Minimum direct gap and volume per atom of crystals of two elements

The table lists minimum direct gap and volume per atom for 11 crystals of two elements. All values were calculated with r2SCAN in VASP.

| crystal | structure | minimum direct gap (eV) | volume per atom (Å³) |
|---|---|---|---|
| PtN2 | Pa-3 | 1.872 | 9.4 |
| BaC2 | R-3m | 2.555 | 19.6 |
| ZrO2 | P3_121 | 5.145 | 25.3 |
| P3N5 | Imm2 | 3.952 | 9.3 |
| Au2S3 | Fdd2 | 0.286 | 20.9 |
| SiGe7 | P3m1 | 0.371 | 22.4 |
| Ga2Se3 | Pnma | 1.679 | 25.9 |
| SiO2 | Pbcn | 6.724 | 7.7 |
| InTe | I4/mcm | 0.247 | 33.3 |
| Al2O3 | R-3c | 7.183 | 8.5 |
| CuCl | wurtzite | 0.997 | 19.2 |

Compare the two ends. InTe shows the largest volume per atom, 33.3 Å³. SiO2 shows the smallest volume per atom, 7.7 Å³. In most cases, the minimum direct gap is smaller when the volume per atom is larger. This is a tendency, not a law. One exception is ZrO2 compared with CuCl. The volume per atom of ZrO2 is larger (25.3 Å³ against 19.2 Å³). Its minimum direct gap, 5.145 eV, is still larger than the 0.997 eV of CuCl.